Here are 14 crystals that contain cadmium. For each I give the minimum optical phonon frequency, volume per atom and bulk modulus as I calculated them at the PBEsol level with VASP 6.6.1.

| crystal | min. optical phonon at Γ (cm⁻¹) | volume per atom (Å³) | bulk modulus (GPa) |
|---|---|---|---|
| Cd4Te3Se (P-4m2) | 34.62 | 32.7 | 44 |
| Cd2TeSe (P-4m2) | 37.48 | 31.2 | 46 |
| ZnCdAsI (R3m) | 36.52 | 30.3 | 29 |
| MgCd4Se4S (Imm2) | 34.90 | 27.0 | 53 |
| CdPb2Se3 (P-3m1) | 51.19 | 26.3 | 59 |
| Na2CdSe2 (Ibam) | 44.17 | 25.8 | 25 |
| Mg2Cd2HgS5 (R3m) | 24.04 | 24.0 | 60 |
| MgCdS2 (I-42d) | 63.18 | 23.6 | 60 |
| Cd2SiSnP4 (I-4) | 59.15 | 23.0 | 73 |
| MgCdSe2 (R-3m) | 69.16 | 21.4 | 68 |
| Cd2SeS (P4/mmm) | 38.85 | 21.1 | 77 |
| LiCdP (half-Heusler) | 211.80 | 18.4 | 60 |
| Be2CdS3 (I-4m2) | 85.52 | 17.2 | 83 |
| Li2CdSi (Heusler) | 126.38 | 15.3 | 49 |

The bulk modulus ranges from 25 GPa for Na2CdSe2 up to 83 GPa for Be2CdS3. I see a general trend: a larger volume per atom usually comes with a lower bulk modulus. One case that goes against this is Cd2SiSnP4 and Li2CdSi: Cd2SiSnP4 has the larger volume per atom of the two (23.0 Å³ against 15.3 Å³), yet its bulk modulus of 73 GPa is higher than the 49 GPa of Li2CdSi. Cd2TeSe is another exception: its volume per atom is larger than that of Na2CdSe2 (31.2 Å³ against 25.8 Å³), yet its bulk modulus is higher (46 GPa against 25 GPa). Among the 5 crystals that contain sulfur, the mean bulk modulus is 67 GPa, compared with 50 GPa for the remaining ones. The bulk modulus of CdPb2Se3 is 59 GPa and that of Na2CdSe2 is 25 GPa, even though their volumes per atom are nearly equal (26.3 Å³ and 25.8 Å³).